Computed maximum gap near the Fermi level and substitution energy of gallium-doped crystals

The following table gives the maximum gap near the Fermi level and substitution energy for 9 gallium-doped crystals. These values come from PBE calculations carried out in VASP.

| crystal | crystal structure | defect | max. gap near the Fermi level (eV) | substitution energy (eV) |
|---|---|---|---|---|
| AlInHgSe2S2 | C2 | Ga-doped, cell of 35 atoms | 1.3 | -0.004 |
| MgZnO2 | P3m1 | Ga-doped, cell of 32 atoms | 1.3 | 0.083 |
| SiGe | Amm2 | Ga-doped, −1.2% biaxial strain in the (100) plane, cell of 32 atoms | 0.2 | 0.319 |
| MgSnAs2 | I-42d | Ga-doped, cell of 32 atoms | 0.5 | 0.334 |
| Si3Ge3N8 | R-3m | Ga-doped, cell of 28 atoms | 1.5 | 0.846 |
| Mg2ZnO3 | Immm | Ga-doped, cell of 30 atoms | 2.3 | 1.307 |
| Ba2TiSnO6 | Fm-3m | Ga-doped, cell of 40 atoms | 2.7 | 1.339 |
| HfSn3O8 | P2/m | Ga-doped, cell of 24 atoms | 1.6 | 1.599 |
| LiSi2N3 | Cmc2_1 | Ga-doped, cell of 36 atoms | 4.8 | 3.830 |

Values of the substitution energy lie between -0.004 eV, for Ga-doped AlInHgSe2S2, and 3.830 eV, for Ga-doped LiSi2N3. The substitution energy mostly increases together with the maximum gap near the Fermi level. Ga-doped AlInHgSe2S2 departs from this trend. Its maximum gap near the Fermi level is larger than that of Ga-doped SiGe (1.3 eV against 0.2 eV), yet its substitution energy is lower (-0.004 eV against 0.319 eV). Defect energies are for neutral defects, with atoms exchanged with the pure elements.